Crystals that contain copper: density and effective electron mass

The workflow computed density and effective electron mass for 14 crystals that contain copper. It used LDA as the method and SIESTA as the program. The results are collected in the following table.

```
crystal     structure  density (g/cm³)  electron mass (mₑ)
Cu2O            Pn-3m              6.5                0.90
Y2CuAgO4        P-6m2              5.6                0.77
CuAgBi2O4       P-6m2              7.7                0.40
AlCuW2O8           P2              8.1                1.97
Al2CuAgO4       P-6m2              5.9                0.71
Ga2Cu2TeS3         C2              5.1                0.12
GaCuSeS            Cc              5.2                0.10
TaCuO3           R-3c              9.1                0.55
ScCuSe2         I-42d              4.8                0.95
Ga2CuAgO4       P-6m2              7.0                0.42
InCuW2O8           P2              8.3                1.74
GaCu2BiO4       P-3m1              7.3                0.50
AlCuBr4          C2/m              4.9                0.71
Cu2AuI3          P3m1              7.2                0.12
```

The density does not follow the effective electron mass in any clear way here. Consider the 4 crystals that contain gallium. Their effective electron mass averages 0.28 mₑ. The remaining crystals average 0.88 mₑ.